I calculated the longitudinal speed of sound, transverse speed of sound and bulk modulus of 11 crystals of space group P4/mmm that contain silicon with PET-OMat-S, using UPET 0.3.1, and the values are collected below.

```
crystal,longitudinal speed of sound (km/s),transverse speed of sound (km/s),bulk modulus (GPa)
PdIrSi2,4.3,1.12,178.37
Pd4SiGe,4.7,2.13,140.19
CoPtSi4,5.5,2.58,150.75
Ni2PdRuSi8,6.0,2.40,147.46
NbRu3Si2,6.2,3.06,235.02
Mn2GaCo4Si,6.5,3.53,202.14
La2ZnSiO6,6.5,3.53,169.44
CoMoSi2,6.5,3.25,199.54
Co2NiRuSi8,6.8,3.30,162.14
Mg4SiGe,6.8,4.13,60.02
FeSi2,8.1,4.76,173.34
```

In general, where the transverse speed of sound is higher, the longitudinal speed of sound tends to be higher too. An exception to this tendency: Mn2GaCo4Si has a transverse speed of sound of 3.53 km/s, above the 3.30 km/s of Co2NiRuSi8, but its longitudinal speed of sound (6.5 km/s) is lower than that of Co2NiRuSi8 (6.8 km/s).

Split by whether they contain palladium, the crystals give mean longitudinal speeds of sound of 5.0 km/s (the 3 that do) and 6.6 km/s (the rest). FeSi2 has the highest longitudinal speed of sound in the table (8.1 km/s), and PdIrSi2 has the lowest longitudinal speed of sound (4.3 km/s).